### Calculated formation energy and mean nearest-neighbour distance of crystals that contain zinc

This step of the workflow collects the formation energy and mean nearest-neighbour distance of 10 crystals that contain zinc, each calculated with PET-OMat-S using UPET 0.3.1.

| crystal | structure | formation energy (eV/atom) | mean nearest-neighbour distance (Å) |
|---|---|---|---|
| Zn5Se3S2 | I-4m2 | -0.75 | 2.42 |
| Mg3Zn3Al4N8 | C2 | -0.74 | 1.95 |
| Zn5TeS4 | I-4m2 | -0.71 | 2.40 |
| Zn2Cd3Se2S3 | Cm | -0.68 | 2.45 |
| Zn4TeS3 | P3m1 | -0.68 | 2.39 |
| MgZnCd2Te4 | Aem2 | -0.56 | 2.76 |
| ZnFe2S4 | spinel | -0.46 | 2.29 |
| TbYZn4 | P6/mmm | -0.40 | 2.76 |
| ZnSn2Te2Se | P3m1 | -0.30 | 2.86 |
| Hf2Zn | I4/mmm | -0.18 | 2.91 |

Across most of the table, the crystals with a higher formation energy are also the ones with a larger mean nearest-neighbour distance. Zn5Se3S2 and ZnFe2S4 are one counterexample. The formation energy of ZnFe2S4 (-0.46 eV/atom) is higher than that of Zn5Se3S2 (-0.75 eV/atom), but the mean nearest-neighbour distance of ZnFe2S4 (2.29 Å) is smaller than that of Zn5Se3S2 (2.42 Å).